Crystals with the Heusler structure that contain copper: formation energy and lattice parameter a

Here we collect the formation energy and lattice parameter a of 7 crystals with the Heusler structure that contain copper. The values come from calculations with SevenNet-0, run in SevenNet.

| crystal | formation energy (eV/atom) | a (Å) |
|---|---|---|
| Al2CoCu | -0.41 | 5.8036 |
| YInCu2 | -0.33 | 6.6506 |
| ScInCu2 | -0.33 | 6.4138 |
| Ni2CuSn | -0.15 | 5.9653 |
| ZrCdCu2 | -0.13 | 6.4083 |
| CuAu2Sn | 0.01 | 6.6456 |
| Co2CuSn | 0.05 | 5.9464 |

The lattice parameter a ranges from 5.8036 Å for Al2CoCu to 6.6506 Å for YInCu2. In this set, the formation energy does not follow the lattice parameter a in any clear way. YInCu2 and CuAu2Sn match closely in lattice parameter a (6.6506 Å, 6.6456 Å). Yet the formation energy of YInCu2 is -0.33 eV/atom, while that of CuAu2Sn is 0.01 eV/atom.